Films that contain sulfur and their minimum direct gap and ionisation energy

The table we put together listed the minimum direct gap and ionisation energy of 14 films that contain sulfur, all calculated with PW91 in VASP. All the crystal structures had been relaxed beforehand with PBEsol, and those were the structures the calculations used.

```
crystal           crystal structure    film  minimum direct gap (eV)  ionisation energy (eV)
NaS(11-20)                 P6_3/mmc  11.1 Å                    1.306                    4.14
SnPbTeS(11-20)                  R3m   6.5 Å                    0.522                    4.39
CdPb2SeS2(10-10)              P-3m1   3.6 Å                    0.890                    4.49
Pb3TeSeS(11-20)                P3m1   6.5 Å                    0.829                    4.55
Sn2TeS(11-20)                  R-3m   4.3 Å                    1.347                    4.80
Al2CS(11-20)                    R3m   6.9 Å                    1.189                    4.88
MgS(110)                  rock salt  11.0 Å                    1.798                    5.13
CdHgTeS(11-20)                 P3m1   8.7 Å                    1.261                    5.39
MgHg2SeS2(100)                I-4m2   4.2 Å                    1.495                    5.60
ZnCdSeS(11-20)                  R3m   8.1 Å                    1.834                    5.90
CdHgS2(11-20)                  P3m1   8.3 Å                    1.411                    5.93
ZnHgSeS(11-20)                 P3m1   4.0 Å                    2.122                    5.95
Al2S3(10-10)                   R-3c   7.0 Å                    2.293                    6.28
LiGaS2(10-10)                 P-3m1  15.3 Å                    1.526                    6.32
```

Looking down the minimum direct gap column, Al2S3(10-10) came out on top with 2.293 eV, while SnPbTeS(11-20) was at the other end with 0.522 eV. There was a rough trend: a larger minimum direct gap tended to come with a higher ionisation energy.

An exception we marked was NaS(11-20). Its minimum direct gap of 1.306 eV was larger than the 0.829 eV of Pb3TeSeS(11-20), but its ionisation energy of 4.14 eV came out lower than the 4.55 eV of Pb3TeSeS(11-20). When we split the table, the 3 crystals that contain lead averaged a minimum direct gap of 0.747 eV and the rest one of 1.598 eV.